# Table of band gap, net spin moment per atom and density for crystals that contain sulfur

For 16 crystals that contain sulfur, the table gives the band gap, net spin moment per atom and density, all calculated in VASP at the r2SCAN level.

```json
[
  {"crystal": "Ce2TeS2", "structure": "P-3m1", "band gap (eV)": 0.00, "net moment per atom (μB)": 0.4, "density (g/cm³)": 5.356},
  {"crystal": "ScMn3S4", "structure": "Pm-3m", "band gap (eV)": 0.00, "net moment per atom (μB)": 1.8, "density (g/cm³)": 3.989},
  {"crystal": "CrGe2Se2S", "structure": "Immm", "band gap (eV)": 0.00, "net moment per atom (μB)": 0.7, "density (g/cm³)": 5.299},
  {"crystal": "ScMnS2", "structure": "P4/mmm", "band gap (eV)": 0.00, "net moment per atom (μB)": 1.1, "density (g/cm³)": 3.876},
  {"crystal": "AlMo4S8", "structure": "F-43m", "band gap (eV)": 0.00, "net moment per atom (μB)": 0.1, "density (g/cm³)": 4.741},
  {"crystal": "Fe2TeS6", "structure": "P4_2/mnm", "band gap (eV)": 0.00, "net moment per atom (μB)": 0.7, "density (g/cm³)": 4.063},
  {"crystal": "FeS", "structure": "rock salt", "band gap (eV)": 0.00, "net moment per atom (μB)": 2.0, "density (g/cm³)": 4.680},
  {"crystal": "Sc3MnS4", "structure": "Pm-3m", "band gap (eV)": 0.00, "net moment per atom (μB)": 0.5, "density (g/cm³)": 3.742},
  {"crystal": "CrCuS2", "structure": "R3m", "band gap (eV)": 0.43, "net moment per atom (μB)": 0.8, "density (g/cm³)": 4.567},
  {"crystal": "MnAlSbS", "structure": "R3m", "band gap (eV)": 0.62, "net moment per atom (μB)": 1.2, "density (g/cm³)": 3.792},
  {"crystal": "MnPbTeS", "structure": "R3m", "band gap (eV)": 0.78, "net moment per atom (μB)": 1.2, "density (g/cm³)": 6.879},
  {"crystal": "MnCu2GeS4", "structure": "Pmn2_1", "band gap (eV)": 0.78, "net moment per atom (μB)": 0.6, "density (g/cm³)": 4.180},
  {"crystal": "Mn2Cu4SiGeS8", "structure": "Pm", "band gap (eV)": 0.93, "net moment per atom (μB)": 0.6, "density (g/cm³)": 4.003},
  {"crystal": "MnCu2SiS4", "structure": "Pmn2_1", "band gap (eV)": 1.24, "net moment per atom (μB)": 0.6, "density (g/cm³)": 3.819},
  {"crystal": "NaCrS2", "structure": "R-3m", "band gap (eV)": 1.68, "net moment per atom (μB)": 0.8, "density (g/cm³)": 3.248},
  {"crystal": "MnSO4", "structure": "Cmcm", "band gap (eV)": 2.70, "net moment per atom (μB)": 0.8, "density (g/cm³)": 3.480}
]
```

In this table, the net spin moment per atom and the density don't seem to be related in any clear way. FeS comes out on top for net spin moment per atom with 2.0 μB, while AlMo4S8 sits at the bottom with 0.1 μB. Some of these crystals exist only on paper, and calculations of this kind can't say whether all of them can be made.